This record gives calculated maximum shift of a host atom, gap between filled and empty levels and outward shift of the neighbours for 9 point defects in crystals that contain selenium. The calculations were run in the unnamed plane-wave code with r2SCAN.

| crystal | crystal structure | defect | max. shift of a host atom (Å) | gap between filled and empty levels (eV) | mean outward shift of neighbours (Å) |
|---|---|---|---|---|---|
| Cd4HgTe4Se | Imm2 | Cd vacancy (next to 1 Se and 3 Te), cell of 29 atoms | 0.264 | 0.00 | -0.227 |
| InCuSiSe4 | I-4 | In-on-Cu antisite, cell of 35 atoms | 0.529 | 0.78 | 0.499 |
| Zn2Cd3Se2S3 | R3m | S vacancy (next to 4 Cd), cell of 29 atoms | 0.587 | 1.33 | -0.415 |
| TaCu3Se4 | P-43m | Se vacancy, cell of 31 atoms | 0.371 | 1.52 | -0.241 |
| Zn5Be2Se3S4 | R3m | Zn vacancy (site 4 of 5), cell of 55 atoms | 0.145 | 0.00 | -0.136 |
| ZnCd5Se3S3 | P3m1 | Se vacancy (site 2 of 3), cell of 47 atoms | 0.781 | 1.28 | -0.463 |
| Hf2SeS3 | – | Hf vacancy (next to 5 S and 1 Se), sheet, cell of 35 atoms | 2.116 | 1.74 | -0.303 |
| ZrPtSn2Se4S4 | – | Sn-on-Se antisite (next to 2 Sn and 1 Zr), sheet, cell of 36 atoms | 0.722 | 0.00 | 0.211 |
| NaLaSeO | R3m | Se vacancy, cell of 27 atoms | 0.460 | 1.07 | -0.209 |

The largest outward shift of the neighbours in the table belonged to the In-on-Cu antisite in InCuSiSe4, at 0.499 Å, and the smallest to the Se vacancy in ZnCd5Se3S3, at -0.463 Å. A larger gap between filled and empty levels mostly went together with a smaller outward shift of the neighbours. The trend did not hold for the In-on-Cu antisite in InCuSiSe4 compared with the Cd vacancy in Cd4HgTe4Se. Although the In-on-Cu antisite in InCuSiSe4 had the larger gap between filled and empty levels (0.78 eV versus 0.00 eV), its outward shift of the neighbours (0.499 Å) was larger than that of the Cd vacancy in Cd4HgTe4Se (-0.227 Å). The tendency likewise did not hold for the Se vacancy in TaCu3Se4 and the Se vacancy in ZnCd5Se3S3. The gap between filled and empty levels of the Se vacancy in TaCu3Se4 was larger at 1.52 eV, compared with 1.28 eV for the Se vacancy in ZnCd5Se3S3, while its outward shift of the neighbours was larger, at -0.241 Å compared with -0.463 Å. Of the entries, 3 contain cadmium. Their mean outward shift of the neighbours was -0.368 Å, against -0.030 Å for the others.